Here are the maximum zone-centre phonon frequency without LO shift, mean nearest-neighbour distance and minimum optical phonon frequency of 10 crystals that contain indium, as obtained from PET-OMAD-S calculations with UPET 0.3.1.

```
crystal       structure  max. phonon at Γ, no LO shift (cm⁻¹)  mean nearest-neighbour distance (Å)  min. optical phonon at Γ (cm⁻¹)
In4Cu              Ccce                                 168.8                                2.716                            27.39
AlInSe2          I4/mcm                                 233.7                                2.772                          −109.41
In2Ag      antifluorite                                 127.0                                2.836                           104.54
Sc4GaInN6            Cm                                 635.4                                2.191                           107.37
CsInS2            I-42d                                 340.1                                2.707                            42.22
Al3InP4           P-4m2                                 448.1                                2.393                            69.12
YInAs2N4          P-4m2                                 581.4                                2.110                          −425.00
YAlIn2N4             Pm                                 678.9                                2.040                            83.97
GaIn4As5            R3m                                 243.8                                2.581                            30.80
VInFe2          Heusler                                 260.6                                2.549                           178.95
```

The mean nearest-neighbour distance and the maximum zone-centre phonon frequency without LO shift tend to move in opposite directions in this table. AlInSe2 has a larger mean nearest-neighbour distance than In4Cu (2.772 Å vs. 2.716 Å), yet the maximum zone-centre phonon frequency without LO shift of AlInSe2 is higher: 233.7 cm⁻¹ vs. 168.8 cm⁻¹. Of all entries, In2Ag has the largest mean nearest-neighbour distance (2.836 Å), while the mean nearest-neighbour distance of YAlIn2N4 is smallest (2.040 Å). Negative entries in this table are imaginary frequencies written with a minus sign. Their presence shows that the structure is not stable as given.